**On the isotopically pure lattice thermal conductivity at 300 K and mean nearest-neighbour distance of crystals of space group P-4m2**

The table below lists the isotopically pure lattice thermal conductivity at 300 K and mean nearest-neighbour distance of 11 crystals of space group P-4m2. All values were calculated with PET-OMat-S using UPET 0.3.1.

```
crystal     lattice thermal conductivity at 300 K, single isotopes (W/(m K))  mean nearest-neighbour distance (Å)
ScAlN2                                                                 87.58                                 1.98
ZnCdSe2                                                                 7.08                                 2.55
Al3GaAs2P2                                                             41.64                                 2.42
ScInN2                                                                 56.25                                 2.13
ScGaN2                                                                 50.01                                 2.03
ZnHgS2                                                                  2.92                                 2.43
AlBN2                                                                  84.59                                 1.70
Cd2SeS                                                                 11.81                                 2.61
Ga3AsP2                                                                29.42                                 2.41
InAlSb2                                                                13.63                                 2.75
Zn2SeS                                                                 16.11                                 2.40
```

At one end of the range lies ScAlN2, with an isotopically pure lattice thermal conductivity at 300 K of 87.58 W/(m K), and at the other end lies ZnHgS2, with an isotopically pure lattice thermal conductivity at 300 K of 2.92 W/(m K). The isotopically pure lattice thermal conductivity at 300 K and the mean nearest-neighbour distance are broadly related in the opposite sense, a higher isotopically pure lattice thermal conductivity at 300 K usually going with a smaller mean nearest-neighbour distance. The tendency does not hold for InAlSb2 and ZnHgS2. Here InAlSb2 has the higher isotopically pure lattice thermal conductivity at 300 K (13.63 W/(m K), against 2.92 W/(m K) for ZnHgS2), but its mean nearest-neighbour distance, 2.75 Å, is larger than the 2.43 Å found for ZnHgS2. When one element is exchanged for its heavier homologue down the group, as in ScAlN2 87.58 W/(m K), ScGaN2 50.01 W/(m K), ScInN2 56.25 W/(m K), the isotopically pure lattice thermal conductivity at 300 K does not change in a single direction. Averaged over the 4 crystals that contain nitrogen, the isotopically pure lattice thermal conductivity at 300 K amounts to 69.61 W/(m K). For the rest of the table the corresponding mean is 17.52 W/(m K).